## Density and volume per atom for a set of crystals of space group Pm

The density and volume per atom were calculated for 11 crystals of space group Pm. The method is PET-MAD-S 1.6. The program is UPET 0.3.1.

| crystal | density (g/cm³) | volume per atom (Å³) |
|---|---|---|
| CoNi3Si2Ge2 | 7.25 | 12.491 |
| Zr2CN | 6.90 | 12.543 |
| Lu2Y2N3F3 | 7.21 | 14.433 |
| Hf2TiNiSi4 | 7.73 | 15.460 |
| Cu4BiAsP2S4 | 5.16 | 19.540 |
| Zr4Al2SbP | 6.05 | 19.601 |
| In3B5As8 | 5.25 | 19.729 |
| Al2Ga4SbAs5 | 4.80 | 23.903 |
| Si2Sn | 3.93 | 24.628 |
| Ge2Sn5C | 5.82 | 26.787 |
| Cd4Te2SeS | 5.46 | 31.017 |

The volume per atom and the density tend to move in opposite directions. A larger volume per atom mostly goes with a lower density. The tendency does not hold for Ge2Sn5C and Cu4BiAsP2S4. The volume per atom of Ge2Sn5C is larger (26.787 Å³, against 19.540 Å³ for Cu4BiAsP2S4). Its density is higher (5.82 g/cm³, against 5.16 g/cm³). The atoms of Ge2Sn5C take more room than those of Cu4BiAsP2S4. They are also heavier, with a mean atomic mass of 93.85 u against 60.69 u. That makes Ge2Sn5C the denser of the two. Compare also Cd4Te2SeS with Al2Ga4SbAs5. Cd4Te2SeS has the larger volume per atom of the two (31.017 Å³ and 23.903 Å³). Even so, the density of Cd4Te2SeS is higher: 5.46 g/cm³, against 4.80 g/cm³ for Al2Ga4SbAs5. Cd4Te2SeS is denser than Al2Ga4SbAs5 because its atoms are heavier on average. The mean atomic masses are 101.98 u and 69.10 u. This outweighs the larger volume per atom of Cd4Te2SeS. The density ranges from 3.93 g/cm³ for Si2Sn to 7.73 g/cm³ for Hf2TiNiSi4.

Not every crystal in this list may be possible to make. The calculations do not decide this. Some exist only on paper.